Using VASP at the PBEsol level, the density of states near the Fermi level and volume per atom were computed for 16 crystals that contain gold, and the table below reports them.

```
crystal              DOS within 0.2 eV of the Fermi level (states/eV per atom)  volume per atom (Å³)
Fe2Ni3Au3 (Pmmm)                                                          1.25                13.279
NiAu (C2/m)                                                               1.19                13.672
Ag2Au3 (P4/mmm)                                                           0.27                16.907
ZnAu2 (cubic Laves)                                                       0.35                18.321
Sr2AuC (Cmcm)                                                             0.70                24.303
Cu2AuSn (Cmcm)                                                            0.27                15.472
NiAgAu2Sn4 (P2/m)                                                         0.37                20.842
Li2InAu (F-43m)                                                           0.30                16.640
ScAuSi (P-6m2)                                                            0.37                17.254
Ag2AuSn3 (Fmm2)                                                           0.35                21.175
Mn3AuPd2 (Cmmm)                                                           0.61                14.698
Zn3Au3GeSn (Pm)                                                           0.31                17.630
SrCu3AuSb2 (R3m)                                                          0.29                19.817
Ni5AuSn2 (Amm2)                                                           0.59                13.417
GaAuTe2 (R-3m)                                                            0.49                23.627
InAuSn (Cm)                                                               0.42                23.348
```

Looking at the volume per atom column, Sr2AuC stands at the top with 24.303 Å³, whereas Fe2Ni3Au3, at 13.279 Å³, has the smallest volume per atom of the table. The values for volume per atom and density of states near the Fermi level appear unrelated in this table.